Scope: 11 crystals that contain silver. Quantities: minimum optical phonon frequency and mean nearest-neighbour distance. All were calculated with PBE+D3(BJ) in CP2K.

<table>
<tr><th>crystal</th><th>structure</th><th>min. optical phonon at Γ (cm⁻¹)</th><th>mean nearest-neighbour distance (Å)</th></tr>
<tr><td>Ag3Au</td><td>Cu3Au type</td><td>107.7</td><td>2.8792</td></tr>
<tr><td>RbAgBr2</td><td>P-3m1</td><td>53.0</td><td>3.0508</td></tr>
<tr><td>InAg3</td><td>Cu3Au type</td><td>100.6</td><td>2.9425</td></tr>
<tr><td>Ba2AgSb</td><td>Heusler</td><td>61.5</td><td>3.5669</td></tr>
<tr><td>Cs2InAgCl6</td><td>Fm-3m</td><td>39.8</td><td>2.8076</td></tr>
<tr><td>Ag2Pb3</td><td>P-3m1</td><td>42.5</td><td>3.0281</td></tr>
<tr><td>LiAgS</td><td>half-Heusler</td><td>165.1</td><td>2.5507</td></tr>
<tr><td>RbAgCl2</td><td>P-3m1</td><td>50.7</td><td>2.9265</td></tr>
<tr><td>LaAgO2</td><td>R-3m</td><td>79.5</td><td>2.1550</td></tr>
<tr><td>CaAgAs</td><td>P-62m</td><td>80.5</td><td>2.8090</td></tr>
<tr><td>Ag2HN</td><td>R3m</td><td>-391.4</td><td>1.6580</td></tr>
</table>

LiAgS has the highest minimum optical phonon frequency in the table, at 165.1 cm⁻¹. Ag2HN has the lowest, at -391.4 cm⁻¹. There is no clear trend between the minimum optical phonon frequency and the mean nearest-neighbour distance here.

Read negative values as imaginary frequencies. Any such value means this form of the structure is not stable.